We report the maximum atomic spin moment and maximum gap near the Fermi level of 15 point defects in crystals that contain silicon, calculated at the PBE level with GPAW.

| crystal | crystal structure | defect | max. spin moment of an atom (μB) | max. gap near the Fermi level (eV) |
|---|---|---|---|---|
| SiC | P6_3mc | 16.7% Sb | 0.234 | 0.57 |
| SiGe5N8 | I-4 | N vacancy (next to 3 Ge), cell of 27 atoms | 0.145 | 0.60 |
| SiSnC2 | P3m1 | 11.1% Bi | 0.159 | 0.68 |
| SiGeSnN4 | Cm | Ge vacancy (6-fold site), cell of 27 atoms | 0.219 | 0.72 |
| Si4GeSnN8 | Pm | C-doped, cell of 28 atoms | 0.230 | 1.36 |
| TiSi2O6 | C2 | 4.17% P | 0.296 | 1.36 |
| SiO2 | rutile | P-doped, +1% biaxial strain in the (001) plane, cell of 24 atoms | 0.339 | 1.39 |
| SiGeS4 | I-4 | B-doped, cell of 30 atoms | 0.101 | 2.12 |
| LaTaSi2O8 | I-4m2 | In-doped, cell of 36 atoms | 0.117 | 2.16 |
| Si2GeN4 | P2_1/m | C-doped, cell of 28 atoms | 0.226 | 2.31 |
| Si2N2O | Cmc2_1 | Se-doped, cell of 30 atoms | 0.240 | 2.54 |
| ZnSiN2 | Pna2_1 | B-doped, cell of 32 atoms | 0.057 | 3.07 |
| SiGeN2O | Cm | B-doped, cell of 30 atoms | 0.115 | 3.17 |
| Si3N4 | I-43d | B-doped, cell of 28 atoms | 0.040 | 3.66 |
| NaAlSi2O6 | C2/c | Al vacancy, cell of 39 atoms | 0.314 | 5.15 |

The data provide no clear evidence of a correlation between the maximum atomic spin moment and the maximum gap near the Fermi level.